Calculated formation energy and minimum direct gap of crystals that contain hafnium

The following table contains calculated values of formation energy and minimum direct gap for 20 crystals that contain hafnium. The calculations were carried out in VASP 6.6.1 with LDA.

| crystal | formation energy (eV/atom) | minimum direct gap (eV) |
|---|---|---|
| HfO2 (P2_1/c) | −4.019 | 4.01 |
| Zr3HfO8 (P-4m2) | −3.904 | 4.09 |
| BaSrHf2O6 (Amm2) | −3.802 | 3.78 |
| Hf3TiO8 (P-4m2) | −3.798 | 2.31 |
| BaSrZrHfO6 (Pmmm) | −3.729 | 3.42 |
| Sr2ZrHfO6 (Amm2) | −3.717 | 3.77 |
| BaCaHfTiO6 (I-4) | −3.633 | 2.75 |
| Hf4SO7 (P1) | −3.613 | 3.28 |
| ZrHfSi2O8 (I-4m2) | −3.607 | 5.26 |
| Hf3SnO8 (Pmm2) | −3.460 | 2.88 |
| SrHf2PbO6 (P4/mmm) | −3.335 | 3.30 |
| CaHf2SnO6 (Amm2) | −3.289 | 3.25 |
| Ba3HfO5 (I4/mcm) | −3.209 | 2.63 |
| Hf2TaIrO8 (Cmm2) | −3.042 | 0.73 |
| NaHf2BiO6 (Fm-3m) | −2.875 | 1.02 |
| HfSiSnO6 (P2) | −2.715 | 3.46 |
| ZrHf2Ge3O9 (P4/mmm) | −2.454 | 1.68 |
| ZrHfGe2O6 (P4/mmm) | −2.432 | 1.49 |
| HfSnPb2O6 (P4/mmm) | −2.311 | 2.45 |
| HfHg2Se4 (I-4) | −0.490 | 1.35 |

As a rule, crystals with a higher formation energy are seen to have a smaller minimum direct gap, although there are exceptions. The trend does not hold everywhere. Compared with Hf3TiO8, HfSiSnO6 has a higher formation energy (−2.715 eV/atom against −3.798 eV/atom), but its minimum direct gap is larger (3.46 eV against 2.31 eV). Of all crystals in the table, HfHg2Se4 has the highest formation energy, −0.490 eV/atom, while HfO2 has the lowest formation energy, −4.019 eV/atom. BaCaHfTiO6 and ZrHfSi2O8 have nearly the same formation energy, −3.633 eV/atom and −3.607 eV/atom, but clearly different values of minimum direct gap: 2.75 eV for BaCaHfTiO6 and 5.26 eV for ZrHfSi2O8.